**Computed values for lead-doped crystals: maximum atomic spin moment and maximum gap near the Fermi level**

Here we have 20 lead-doped crystals. For each one the table gives the maximum atomic spin moment and maximum gap near the Fermi level. These are calculated values, from r2SCAN runs in VASP. The crystal structures were relaxed beforehand, with PBEsol.

```
crystal     crystal structure                                                                defect  max. spin moment of an atom (μB)  max. gap near the Fermi level (eV)
Ba2TiMnO6               Fm-3m                                            Pb-doped, cell of 40 atoms                              2.73                                 1.4
Li7NbO6                    R3                                            Pb-doped, cell of 28 atoms                              0.67                                 2.4
Li3PO4                  P-43n                                            Pb-doped, cell of 32 atoms                              0.60                                 3.2
NaBr                rock salt                                            Pb-doped, cell of 32 atoms                              0.48                                 4.4
LiAl4Cu3O8                 C2                                            Pb-doped, cell of 32 atoms                              0.43                                 1.9
Al2O3                    R-3c                                            Pb-doped, cell of 40 atoms                              0.28                                 3.3
LiCSN                  P6_3mc                                            Pb-doped, cell of 32 atoms                              0.25                                 2.7
NaScO2                   R-3m                                            Pb-doped, cell of 28 atoms                              0.25                                 2.3
AlGaO3                    R32                                            Pb-doped, cell of 40 atoms                              0.24                                 2.1
Al3GaB2N6                  Cm                                            Pb-doped, cell of 36 atoms                              0.22                                 1.9
LuAgO2                   R-3m                                            Pb-doped, cell of 28 atoms                              0.22                                 1.8
AlBiO3                    R3c                                            Pb-doped, cell of 40 atoms                              0.21                                 2.7
ScGa2InO6                  R3                                            Pb-doped, cell of 40 atoms                              0.21                                 1.7
YAl5N6                   P3m1                                            Pb-doped, cell of 36 atoms                              0.20                                 0.9
RbAgO                  I4/mmm                                            Pb-doped, cell of 36 atoms                              0.20                                 1.4
ScInN2                   R-3m                                            Pb-doped, cell of 28 atoms                              0.16                                 0.9
AlN                       R3m  Pb-doped, +2.25% biaxial strain in the (111) plane, cell of 32 atoms                              0.16                                 2.3
AlAs                     Imm2   Pb-doped, −1.5% biaxial strain in the (110) plane, cell of 32 atoms                              0.10                                 0.8
Al2In3AsP4                 Cm                                            Pb-doped, cell of 30 atoms                              0.10                                 0.8
AlP                     I-4m2     Pb-doped, −2% biaxial strain in the (001) plane, cell of 32 atoms                              0.07                                 1.3
```

- A rough rule holds in this set. A larger maximum gap near the Fermi level tends to come with a larger maximum atomic spin moment. Treat it as a tendency only.
- The trend does not hold for every pair. Compare Pb-doped AlBiO3 with Pb-doped Ba2TiMnO6. The maximum gap near the Fermi level of Pb-doped AlBiO3 is 2.7 eV, that of Pb-doped Ba2TiMnO6 is 1.4 eV. But the maximum atomic spin moment of Pb-doped AlBiO3 is smaller, at 0.21 μB against 2.73 μB.
- Now group the crystals. Take the 3 that contain indium. Their maximum gap near the Fermi level averages 1.1 eV. For the rest, the average is 2.2 eV.